Crystals of four elements, maximum zone-centre phonon frequency without LO shift, formation energy and minimum optical phonon frequency from calculation

The table lists the maximum zone-centre phonon frequency without LO shift, formation energy and minimum optical phonon frequency of 17 crystals of four elements, calculated with MACE-MPA-0 in MACE.

<table>
<tr><th>crystal</th><th>max. phonon at Γ, no LO shift (cm⁻¹)</th><th>formation energy (eV/atom)</th><th>min. optical phonon at Γ (cm⁻¹)</th></tr>
<tr><td>HfCdSi2O7 (C2)</td><td>1002.1</td><td>-2.881</td><td>17.8</td></tr>
<tr><td>Mg2ZrTiO6 (Fm-3m)</td><td>889.5</td><td>-2.605</td><td>-297.5</td></tr>
<tr><td>NaLaHf2O6 (Amm2)</td><td>785.8</td><td>-3.423</td><td>-48.1</td></tr>
<tr><td>LaYGa2O6 (R32)</td><td>671.6</td><td>-2.809</td><td>-111.4</td></tr>
<tr><td>Al2GaP2N (P3m1)</td><td>650.2</td><td>-0.586</td><td>92.1</td></tr>
<tr><td>BaTi2SnO6 (P4/mmm)</td><td>648.1</td><td>-2.784</td><td>-188.9</td></tr>
<tr><td>Na2ScInO4 (P-3m1)</td><td>584.0</td><td>-2.135</td><td>-96.8</td></tr>
<tr><td>Mg2ZnGeO4 (Amm2)</td><td>535.7</td><td>-1.915</td><td>-98.8</td></tr>
<tr><td>Hf4W2BN (P-3m1)</td><td>448.0</td><td>-0.347</td><td>26.2</td></tr>
<tr><td>HfSiGeSe6 (P2)</td><td>395.1</td><td>-0.361</td><td>-47.3</td></tr>
<tr><td>CdNiPCl (I-4m2)</td><td>361.2</td><td>-0.093</td><td>-147.8</td></tr>
<tr><td>SiGeSn2S8 (Pmmm)</td><td>348.0</td><td>-0.116</td><td>-169.9</td></tr>
<tr><td>La2ScFeSe6 (Fm-3m)</td><td>288.4</td><td>-1.161</td><td>-108.3</td></tr>
<tr><td>K2SnPbCl6 (P4/mmm)</td><td>258.0</td><td>-1.503</td><td>-46.3</td></tr>
<tr><td>SrLa3As3S (P-6m2)</td><td>245.7</td><td>-1.450</td><td>48.1</td></tr>
<tr><td>CaCdAsI (P-6m2)</td><td>203.8</td><td>-0.663</td><td>-58.5</td></tr>
<tr><td>Zn4CdTe4Se (R-3m)</td><td>131.8</td><td>-0.254</td><td>-44.9</td></tr>
</table>

The highest minimum optical phonon frequency is found for Al2GaP2N, the lowest minimum optical phonon frequency for Mg2ZrTiO6. Maximum zone-centre phonon frequency without LO shift varies independently of minimum optical phonon frequency across the listed crystals, as far as the table shows. Despite similar minimum optical phonon frequency (-48.1 cm⁻¹ for NaLaHf2O6, -47.3 cm⁻¹ for HfSiGeSe6), the maximum zone-centre phonon frequency without LO shift differs markedly: 785.8 cm⁻¹ against 395.1 cm⁻¹. In the table, imaginary phonon frequencies are given as negative values. Their presence shows that the structure is not stable in this configuration.